### Table of surface energy and mean nearest-neighbour distance for films that contain indium

With PET-OMat-S+D3(BJ) in UPET 0.3.1, the surface energy and mean nearest-neighbour distance were calculated for 17 films that contain indium, and the table collects the results.

<table>
<tr><th>crystal</th><th>crystal structure</th><th>film</th><th>surface energy (J/m²)</th><th>mean nearest-neighbour distance (Å)</th></tr>
<tr><td>LiInTe2(11-20)</td><td>P3m1</td><td>6.9 Å</td><td>0.38</td><td>2.7104</td></tr>
<tr><td>InAgAsI(11-20)</td><td>R3m</td><td>8.6 Å</td><td>0.41</td><td>2.6234</td></tr>
<tr><td>InSb(11-20)</td><td>wurtzite</td><td>6.9 Å</td><td>0.50</td><td>2.8436</td></tr>
<tr><td>AlGaInSb3(010)</td><td>Imm2</td><td>4.4 Å</td><td>0.56</td><td>2.6739</td></tr>
<tr><td>GaIn2Sb3(100)</td><td>I-4m2</td><td>9.0 Å</td><td>0.56</td><td>2.7596</td></tr>
<tr><td>InCuSe2(110)</td><td>I-42d</td><td>8.3 Å</td><td>0.56</td><td>2.4211</td></tr>
<tr><td>GaInSb2(11-20)</td><td>R3m</td><td>6.7 Å</td><td>0.58</td><td>2.7128</td></tr>
<tr><td>Al2Ga2InSb5(11-20)</td><td>R3m</td><td>8.8 Å</td><td>0.64</td><td>2.6803</td></tr>
<tr><td>GaIn5As6(010)</td><td>Cm</td><td>19.4 Å</td><td>0.67</td><td>2.5750</td></tr>
<tr><td>Al2InSb2As(010)</td><td>Cm</td><td>8.7 Å</td><td>0.68</td><td>2.5585</td></tr>
<tr><td>Al3InSb2P2(010)</td><td>Cm</td><td>10.6 Å</td><td>0.79</td><td>2.4463</td></tr>
<tr><td>Al3InAs4(010)</td><td>Cm</td><td>8.2 Å</td><td>0.85</td><td>2.4666</td></tr>
<tr><td>AlInP2(100)</td><td>P-4m2</td><td>10.0 Å</td><td>0.96</td><td>2.4199</td></tr>
<tr><td>In2PN(100)</td><td>Pmn2_1</td><td>5.7 Å</td><td>1.01</td><td>2.2295</td></tr>
<tr><td>In2O3(10-11)</td><td>R-3c</td><td>4.6 Å</td><td>1.32</td><td>2.0866</td></tr>
<tr><td>InCuO2(10-10)</td><td>R-3m</td><td>3.8 Å</td><td>1.41</td><td>1.8771</td></tr>
<tr><td>ScAlIn2N4(010)</td><td>Cm</td><td>5.2 Å</td><td>1.77</td><td>1.9627</td></tr>
</table>

The mean nearest-neighbour distance of InSb(11-20), 2.8436 Å, is the largest in the table, and that of InCuO2(10-10), 1.8771 Å, is the smallest. On the whole, the mean nearest-neighbour distance falls as the surface energy rises, though not in every case. An exception is GaInSb2(11-20): its surface energy is higher than that of InAgAsI(11-20) (0.58 J/m² against 0.41 J/m²), yet its mean nearest-neighbour distance is larger (2.7128 Å against 2.6234 Å).